**Computed distance to the site's neighbours and density of states near the Fermi level for a set of point defects in crystals that contain bismuth**

The table below collects the calculated distance to the site's neighbours and density of states near the Fermi level of 16 point defects in crystals that contain bismuth, obtained with r2SCAN in GPAW.

<table>
<tr><th>crystal</th><th>crystal structure</th><th>defect</th><th>mean distance to neighbours (Å)</th><th>DOS within 0.4 eV of the Fermi level (states/eV per atom)</th></tr>
<tr><td>TaBiSN2</td><td>P-6m2</td><td>25% Pb</td><td>2.388</td><td>0.218</td></tr>
<tr><td>In2BiAs</td><td>–</td><td>25% Se, sheet</td><td>2.852</td><td>0.195</td></tr>
<tr><td>PtBiSb</td><td>R3</td><td>25% In</td><td>2.811</td><td>0.413</td></tr>
<tr><td>Ga2InBi2Sb</td><td>P3m1</td><td>Pb-doped, cell of 24 atoms</td><td>3.001</td><td>0.141</td></tr>
<tr><td>In2Pd2Bi</td><td>P3m1</td><td>25% Pb</td><td>2.876</td><td>0.421</td></tr>
<tr><td>InAu2Bi</td><td>P-6m2</td><td>25% Ag</td><td>2.911</td><td>0.339</td></tr>
<tr><td>Cu3Au3Sn5Bi</td><td>P3m1</td><td>16.7% Ag</td><td>2.885</td><td>0.357</td></tr>
<tr><td>PtBi2</td><td>P31m</td><td>16.7% Pb</td><td>2.794</td><td>0.390</td></tr>
<tr><td>BaBiO3</td><td>C2/m</td><td>16.7% C</td><td>2.194</td><td>0.340</td></tr>
<tr><td>Ba2Bi</td><td>I4/mmm</td><td>25% Sn</td><td>3.747</td><td>0.403</td></tr>
<tr><td>LiBi</td><td>P4/mmm</td><td>25% Zn</td><td>3.241</td><td>0.352</td></tr>
<tr><td>CaPbBi2</td><td>P4/mmm</td><td>25% Ag</td><td>3.432</td><td>0.447</td></tr>
<tr><td>LuBi</td><td>rock salt</td><td>25% Si</td><td>3.044</td><td>0.308</td></tr>
<tr><td>KRu2BiO6</td><td>Imm2</td><td>16.7% N</td><td>1.775</td><td>0.266</td></tr>
<tr><td>PtBiTe</td><td>P2_13</td><td>12.5% W</td><td>2.529</td><td>0.453</td></tr>
<tr><td>PdBi</td><td>NiAs type</td><td>25% Sb</td><td>2.802</td><td>0.453</td></tr>
</table>

Judging from this table, the distance to the site's neighbours says little about the density of states near the Fermi level. For In2BiAs with 25% Se and In2Pd2Bi with 25% Pb, the distance to the site's neighbours is close (2.852 Å and 2.876 Å), whereas the density of states near the Fermi level is not (0.195 states/eV per atom and 0.421 states/eV per atom).